Here we collect Young's modulus and lattice parameter a of 6 crystals of space group Pmma that contain oxygen, each value calculated with PBE using the unnamed plane-wave code.

```
crystal   Young's modulus (GPa)  a (Å)
ZnCdGeO4                  145.4   6.13
ZnCdSnO4                  128.1   6.26
NbVO4                      74.3   6.15
InCu3O2                    26.7   7.04
InAu3O2                    13.9   7.67
InAg3O2                    11.0   7.78
```

ZnCdGeO4 has the highest Young's modulus in the table, at 145.4 GPa, and InAg3O2 the lowest, at 11.0 GPa. We see a general tendency for a larger lattice parameter a to go with a lower Young's modulus. ZnCdSnO4 and NbVO4 do not fit the tendency. With the larger lattice parameter a (6.26 Å against 6.15 Å), ZnCdSnO4 still has the higher Young's modulus (128.1 GPa against 74.3 GPa). ZnCdGeO4 matches NbVO4 closely in lattice parameter a (6.13 Å against 6.15 Å) but not in Young's modulus, where it has 145.4 GPa against 74.3 GPa.